We calculated the density of states near the Fermi level and work function of 9 films that contain titanium with WC in SIESTA and give the results in the table. Structural relaxation was done first, with PBEsol, and the calculations here were run on the resulting structures.

```
crystal         crystal structure    film  DOS within 0.2 eV of the Fermi level (states/eV per atom)  work function (eV)
HfTi2N3(110)               I4/mmm   8.7 Å                                                       0.46                 2.3
TiO(100)                     C2/m  16.7 Å                                                       0.54                 2.6
TiAl3NiPt(010)               Amm2   5.8 Å                                                       0.62                 4.3
Ti3CN2(001)                  Immm  13.5 Å                                                       0.38                 2.7
Ti4CN3(110)                P4/mmm   6.3 Å                                                       0.33                 3.1
TiTa2C3(10-10)              P-3m1  10.8 Å                                                       0.29                 4.1
Hf2TiC2O(110)              I4/mmm   6.8 Å                                                       0.31                 3.0
TiNbSi2(010)                 Cmmm   9.0 Å                                                       0.68                 3.6
TiSi(010)                    Cmmm  12.3 Å                                                       0.68                 3.4
```

Sorted by work function, the crystals show no clear pattern in their densities of states near the Fermi level.